## Computed density of states near the Fermi level and Fermi velocity of crystals of space group P-6m2

Listed: 11 crystals of space group P-6m2, with their density of states near the Fermi level and Fermi velocity from r2SCAN calculations in VASP 6.6.1. Structural relaxation was done separately, with PBE. Mean atomic mass: taken from the formula, not from the calculations.

| crystal | DOS within 0.2 eV of the Fermi level (states/eV per atom) | mean Fermi velocity (×10⁵ m/s) | mean atomic mass (u) |
|---|---|---|---|
| AlIn3 | 0.4 | 11.6 | 93 |
| AlPb3 | 0.5 | 9.9 | 162 |
| GaIr2Sb | 0.4 | 7.8 | 144 |
| SrPbP | 0.3 | 7.4 | 109 |
| Mn2PbSb | 0.4 | 6.8 | 110 |
| Mn2BiSb | 0.4 | 5.7 | 110 |
| TaWN2 | 0.4 | 5.6 | 98 |
| ZnSnO2 | 0.2 | 5.3 | 54 |
| FeBC | 0.2 | 4.5 | 26 |
| ZrMoN2 | 0.4 | 4.4 | 54 |
| LiLaAg | 0.9 | 3.6 | 85 |

The Fermi velocity tends to be higher where the mean atomic mass is higher. Counterexample: Mn2PbSb and AlIn3. Mean atomic mass: 110 u and 93 u. Fermi velocity: 6.8 ×10⁵ m/s and 11.6 ×10⁵ m/s. So Mn2PbSb has the higher mean atomic mass and yet the lower Fermi velocity.